Properties of films with (11-20) faces: net spin moment per atom, density of states near the Fermi level and work function

Listed here are 16 films with (11-20) faces with their net spin moment per atom, density of states near the Fermi level and work function. The values were calculated with r2SCAN, using VASP 6.6.1. Before these calculations, the structures were relaxed with PBEsol.

```
crystal          crystal structure                    film  net moment per atom (μB)  DOS within 0.2 eV of the Fermi level (states/eV per atom)  work function (eV)
NiCu3(11-20)                  R-3m                   5.0 Å                       0.1                                                       0.50                4.33
FeNiPt(11-20)                 P3m1                   4.0 Å                       1.5                                                       0.85                4.52
NiPd(11-20)                WC type                   8.0 Å                       0.6                                                       0.92                4.53
Ni3Cu2Ru(11-20)                  –  7 Å, Ru at the surface                       0.7                                                       0.88                4.35
CrB2(11-20)                 P6/mmm                   5.9 Å                       0.1                                                       0.29                5.51
NiCu(11-20)                WC type                   7.4 Å                       0.2                                                       0.74                4.38
TaVN2(11-20)                 P-6m2                   8.5 Å                       0.2                                                       0.15                4.10
NiPt(11-20)                WC type                   6.7 Å                       0.6                                                       0.67                4.84
CoNi(11-20)                WC type                   8.6 Å                       1.3                                                       0.96                4.41
SrMn2As2(11-20)              P-3m1                   4.0 Å                       1.6                                                       0.38                3.18
CoRh(11-20)                   R-3m                   9.1 Å                       1.5                                                       0.91                4.39
CoCuPt(11-20)                 P3m1                   5.3 Å                       0.8                                                       0.61                4.68
TiCrSb2(11-20)               P-3m1                   8.1 Å                       0.9                                                       0.43                4.44
CoNiCu(11-20)                 P3m1                   4.9 Å                       0.9                                                       0.84                4.43
MnAlPt(11-20)             P6_3/mmc                   8.6 Å                       1.4                                                       0.46                4.81
FeNi(11-20)                WC type                   4.9 Å                       1.9                                                       0.64                4.23
```

Sorting the crystals by density of states near the Fermi level leaves the net spin moment per atom without any clear pattern. With a density of states near the Fermi level of 0.92 states/eV per atom, NiPd(11-20) nearly matches CoRh(11-20) (0.91 states/eV per atom). Its net spin moment per atom of 0.6 μB, however, is clearly different from the 1.5 μB of CoRh(11-20). A mean net spin moment per atom of 0.5 μB is found for the 5 crystals that contain copper, and one of 1.1 μB for the remainder.